This table gives 15 crystals with the cubic perovskite structure with their longitudinal speed of sound, Young's modulus, bulk modulus and lattice parameter a, calculated in GPAW with LDA.

| crystal | longitudinal speed of sound (km/s) | Young's modulus (GPa) | bulk modulus (GPa) | a (Å) |
|---|---|---|---|---|
| RbPbI3 | 2.491 | 20 | 20 | 6.1233 |
| CsPbBr3 | 2.752 | 25 | 25 | 5.7603 |
| CsPbCl3 | 3.156 | 29 | 30 | 5.5082 |
| RbCaCl3 | 4.420 | 40 | 33 | 5.2187 |
| CsCaCl3 | 4.181 | 44 | 33 | 5.2494 |
| CaTlCl3 | 3.568 | 36 | 35 | 5.1787 |
| RbNiF3 | 5.686 | 134 | 105 | 3.9573 |
| BaGeO3 | 6.962 | 316 | 180 | 3.8836 |
| SrHfO3 | 6.572 | 275 | 188 | 4.0707 |
| BaTiO3 | 7.577 | 309 | 195 | 3.9462 |
| SrTiO3 | 8.333 | 310 | 201 | 3.8612 |
| SrGeO3 | 7.812 | 345 | 204 | 3.7753 |
| CaTiO3 | 9.412 | 295 | 206 | 3.8105 |
| PbTiO3 | 6.352 | 269 | 206 | 3.8870 |
| CaGeO3 | 8.775 | 343 | 217 | 3.7115 |

Longitudinal speed of sound spans from 2.491 km/s for RbPbI3 to 9.412 km/s for CaTiO3. A larger lattice parameter a generally goes with a lower longitudinal speed of sound here, though not in every case. One exception: the lattice parameter a of RbCaCl3 is larger than that of CaTlCl3, 5.2187 Å against 5.1787 Å, yet its longitudinal speed of sound, 4.420 km/s, is higher than 3.568 km/s.